Crystals of space group P3m1, band gap and effective hole mass

Computed with PBE (GPAW): band gap and effective hole mass for 6 crystals of space group P3m1. Relaxation was done separately, with PBEsol. The mean atomic mass column is taken from the formula, not calculated.

| crystal | band gap (eV) | mean atomic mass (u) | hole mass (mₑ) |
|---|---|---|---|
| ZrSi3C4 | 0.5 | 28 | 0.223 |
| Cu2AuI3 | 0.6 | 117 | 0.360 |
| CaMg2BiP | 0.7 | 66 | 0.218 |
| ZnSiN2 | 0.8 | 30 | 0.650 |
| TiSi2C3 | 1.2 | 23 | 0.905 |
| Al7BN8 | 4.1 | 19 | 0.936 |

A larger effective hole mass usually goes with a larger band gap. Compare ZrSi3C4 and CaMg2BiP: the effective hole mass of ZrSi3C4 is larger (0.223 mₑ against 0.218 mₑ), while its band gap is smaller (0.5 eV against 0.7 eV). Al7BN8 tops the table in band gap with 4.1 eV, while ZrSi3C4 sits at the bottom with 0.5 eV.